Values: density of states near the Fermi level and net spin moment per atom of 7 films that contain cobalt, obtained from LDA calculations run in CP2K. All structures had been relaxed with PBEsol first.

| crystal | crystal structure | film | DOS within 0.2 eV of the Fermi level (states/eV per atom) | net moment per atom (μB) |
|---|---|---|---|---|
| MnCo2Sb(110) | Heusler | 4.2 Å | 1.31 | 1.4 |
| Co3Si(0001) | P6_3/mmc | 3.9 Å | 1.21 | 1.0 |
| LaCo2P2(101) | I4/mmm | 3.5 Å | 0.95 | 0.2 |
| MnCo2Si(110) | Heusler | 3.9 Å | 0.90 | 1.1 |
| ZrCoNiSi2(100) | I-4m2 | 7.4 Å | 0.84 | 0.0 |
| CaCo2As2(101) | I4/mmm | 7.4 Å | 0.63 | 0.0 |
| CaCo2P2(100) | I4/mmm | 5.7 Å | 0.53 | 0.0 |

Broadly, net spin moment per atom and density of states near the Fermi level rise together, so a larger net spin moment per atom usually means a higher density of states near the Fermi level. MnCo2Si(110) goes against this: its net spin moment per atom is larger than that of Co3Si(0001) (1.1 μB against 1.0 μB), yet its density of states near the Fermi level is lower (0.90 states/eV per atom against 1.21 states/eV per atom). The highest density of states near the Fermi level belongs to MnCo2Sb(110) (1.31 states/eV per atom), the lowest to CaCo2P2(100) (0.53 states/eV per atom).